## Defect formation energy and density of states near the Fermi level of point defects in crystals that contain molybdenum

In this section we compare 12 point defects in crystals that contain molybdenum. With rev-vdW-DF2 in Quantum ESPRESSO 7.5, we calculate their defect formation energy and density of states near the Fermi level, which the table lists.

| crystal | crystal structure | defect | defect formation energy (eV) | DOS within 0.4 eV of the Fermi level (states/eV per atom) |
|---|---|---|---|---|
| NbMoTeSe3 | P3m1 | Mo vacancy, cell of 23 atoms | 4.862 | 0.856 |
| PtMoTeSe3 | P3m1 | Mo vacancy, cell of 23 atoms | 3.267 | 0.727 |
| Nb2Mo2Se7S | P3m1 | Mo-on-Se antisite (site 1 of 7), cell of 36 atoms | 4.722 | 0.527 |
| ZrMoTe2Se2 | Pm | Se-on-Te antisite (3-fold site), cell of 24 atoms | -0.563 | 0.507 |
| NbMoSe2S2 | P3m1 | Se vacancy (site 2 of 4), cell of 35 atoms | 3.008 | 0.475 |
| Nb2WMoS8 | Pmm2 | Mo-on-S antisite (site 2 of 4), cell of 24 atoms | 3.786 | 0.459 |
| NbMo3Se4S4 | Pm | Nb-on-Mo antisite (next to 3 S and 3 Se), cell of 24 atoms | -0.449 | 0.376 |
| NbMoSe3S | P3m1 | Mo-on-Se antisite (site 3 of 3), cell of 24 atoms | 3.522 | 0.295 |
| NbW2MoSe8 | P-6m2 | Mo-on-W antisite, cell of 36 atoms | -0.405 | 0.254 |
| NbW2MoS8 | P3m1 | S vacancy (site 7 of 8), cell of 35 atoms | 3.291 | 0.251 |
| TiWMo2S8 | P-6m2 | Ar interstitial, cell of 37 atoms | 1.785 | 0.171 |
| TaW2MoSe8 | Pmm2 | W-on-Se antisite (site 1 of 4), cell of 24 atoms | 4.243 | 0.103 |

For this set of crystals, knowing the density of states near the Fermi level tells us little about the defect formation energy. The Mo vacancy in NbMoTeSe3 has the highest density of states near the Fermi level in the table (0.856 states/eV per atom), and the W-on-Se antisite in TaW2MoSe8 has the lowest density of states near the Fermi level (0.103 states/eV per atom).

The defects are neutral, and their energies are for atoms exchanged with the pure elements.